## Crystals that contain selenium: Poisson's ratio, volume per atom and density

Below are 21 crystals that contain selenium. For each, the table gives Poisson's ratio, volume per atom and density as calculated with PET-OMat-S in UPET 0.3.1.

| crystal | structure | Poisson's ratio | volume per atom (Å³) | density (g/cm³) |
|---|---|---|---|---|
| Ca4Te3Se | Pm-3m | 0.226 | 31.324 | 4.12 |
| MgCu4SeS4 | R3m | 0.412 | 19.264 | 4.19 |
| Mg2Cd2TeSe3 | R3m | 0.343 | 30.130 | 4.39 |
| AlGaIn2SeS5 | P1 | 0.346 | 21.051 | 4.46 |
| RbBiP2Se6 | P2_1 | 0.316 | 30.685 | 4.49 |
| CrHSe2 | Cmcm | 0.324 | 18.961 | 4.62 |
| Cd5SeS4 | Cm | 0.349 | 26.858 | 4.76 |
| AlGaSe3 | C2/m | 0.272 | 23.052 | 4.81 |
| FeSe | wurtzite | 0.448 | 21.450 | 5.22 |
| Zn5Te4Se | R3m | 0.298 | 28.365 | 5.36 |
| Mg3Zn2Hg3Se8 | Cmm2 | 0.328 | 27.448 | 5.43 |
| Cd5Te4Se | R3m | 0.333 | 35.023 | 5.46 |
| Mg3Sn2PbSe6 | C2/m | 0.284 | 24.845 | 5.52 |
| Ge2TeSe | Cm | 0.250 | 26.250 | 5.56 |
| Cd5Hg3SeS7 | R3m | 0.348 | 26.898 | 5.66 |
| Cd6TeSe3S2 | P2 | 0.324 | 26.248 | 5.82 |
| ZnSnSe2 | R-3m | 0.368 | 23.467 | 6.05 |
| SnPbSeS | R3m | 0.327 | 27.498 | 6.60 |
| CdSnPbSe3 | Cm | 0.289 | 27.346 | 6.83 |
| HgSn2Se3 | P-3m1 | 0.421 | 26.764 | 6.98 |
| HfSe | NiAs type | 0.215 | 19.329 | 11.06 |

The highest density is that of HfSe, at 11.06 g/cm³. The lowest density is that of Ca4Te3Se, at 4.12 g/cm³. There is no clear link between Poisson's ratio and density here. These calculations do not show whether all of these crystals can be made. Some exist only on paper.